**Calculated mean nearest-neighbour distance, formation energy and density for crystals that contain antimony**

Using VASP with r2SCAN, we computed the mean nearest-neighbour distance, formation energy and density of 6 crystals that contain antimony. The table summarizes the results. The mean atomic mass is not a calculated result but follows from the formula.

| crystal | mean nearest-neighbour distance (Å) | formation energy (eV/atom) | density (g/cm³) | mean atomic mass (u) |
|---|---|---|---|---|
| AgSbS2 (C2/c) | 2.46 | -0.2709 | 5.043 | 73.44 |
| Nb2Cd3Sb2P2 (Cmm2) | 2.54 | 0.0312 | 6.085 | 92.06 |
| In6Bi2Sb3P (Cm) | 2.76 | -0.1735 | 6.023 | 125.26 |
| Pb2Sb2Te3S2 (Cm) | 2.78 | -0.2816 | 6.015 | 122.76 |
| CdSnBiSb (I2_12_12_1) | 2.85 | -0.0204 | 6.387 | 140.47 |
| Rb2AgSbBr6 (Fm-3m) | 3.02 | -1.3015 | 4.199 | 88.00 |

Of all entries, CdSnBiSb has the highest density, at 6.387 g/cm³, and Rb2AgSbBr6 the lowest, at 4.199 g/cm³. As the density rises, the formation energy mostly rises too, though not in every case. Despite a density of 6.015 g/cm³, higher than the 5.043 g/cm³ of AgSbS2, Pb2Sb2Te3S2 has a formation energy of -0.2816 eV/atom, which is lower than the -0.2709 eV/atom of AgSbS2.